**Fermi velocity and density of states near the Fermi level across crystals that contain niobium**

For 14 crystals that contain niobium we calculated the Fermi velocity and density of states near the Fermi level with PBE in GPAW, and the table collects those values. Just so it's clear, the relaxation of the structures was done earlier, with r2SCAN. Keep in mind that the mean atomic mass comes from the formula, not from the calculations.

```
crystal            mean Fermi velocity (×10⁵ m/s)  DOS within 0.2 eV of the Fermi level (states/eV per atom)  mean atomic mass (u)
TaNbGe2 (P-6m2)                             3.680                                                       0.90                104.78
TiNbMo2 (Imm2)                              4.164                                                       0.87                 83.17
TaNbSi2 (P-6m2)                             3.931                                                       0.85                 82.51
NbCd (Pmma)                                 3.754                                                       0.79                102.66
NbN (zinc blende)                           3.628                                                       0.70                 53.46
TiNbSiC (R3m)                               3.895                                                       0.62                 45.22
HfNbSi2 (R-3m)                              4.008                                                       0.57                 81.89
NbMo3 (R-3m)                                7.230                                                       0.51                 95.19
NbN (rock salt)                             8.178                                                       0.50                 53.46
NbWSiC (Pmm2)                               3.958                                                       0.46                 79.21
TaNbC2 (P-6m2)                              5.932                                                       0.45                 74.47
NbMoCN (P3m1)                               3.282                                                       0.38                 53.72
NbN (wurtzite)                              3.100                                                       0.29                 53.46
NbN (NiAs type)                             4.435                                                       0.20                 53.46
```

For density of states near the Fermi level and Fermi velocity, there's no clear pattern across the table.